Each of the 13 crystals that contain oxygen in the table was calculated with vdW-DF in SIESTA 5.4.2, and the columns give the resulting mean nearest-neighbour distance and Young's modulus.

| crystal | structure | mean nearest-neighbour distance (Å) | Young's modulus (GPa) |
|---|---|---|---|
| LiTaO3 | R3c | 1.9596 | 185.1 |
| ZnO | P4_2/mnm | 1.9928 | 108.5 |
| Li2TaNbO6 | R-3 | 2.0158 | 229.8 |
| PbTiO3 | cubic perovskite | 2.1702 | 227.2 |
| TaZnO3 | cubic perovskite | 2.1726 | 171.0 |
| MgTaO3 | cubic perovskite | 2.1775 | 111.5 |
| ZnO | rock salt | 2.1901 | 203.0 |
| KTaO3 | cubic perovskite | 2.1925 | 299.8 |
| TaCdO3 | cubic perovskite | 2.1928 | 163.2 |
| TaHgO3 | cubic perovskite | 2.1981 | 182.8 |
| HfPbO3 | cubic perovskite | 2.2730 | 214.3 |
| SnPbO3 | cubic perovskite | 2.2765 | 194.9 |
| PbZrO3 | cubic perovskite | 2.2896 | 194.5 |

No clear tendency links the mean nearest-neighbour distance of these crystals to their Young's modulus. The Young's modulus ranges from 108.5 GPa for ZnO (P4_2/mnm) to 299.8 GPa for KTaO3. The Young's modulus of PbTiO3 is 227.2 GPa and that of MgTaO3 is 111.5 GPa, although their mean nearest-neighbour distance is nearly the same: 2.1702 Å against 2.1775 Å. Replacing one element by the next in its group does not move the Young's modulus in one direction: TaZnO3 171.0 GPa, TaCdO3 163.2 GPa, TaHgO3 182.8 GPa.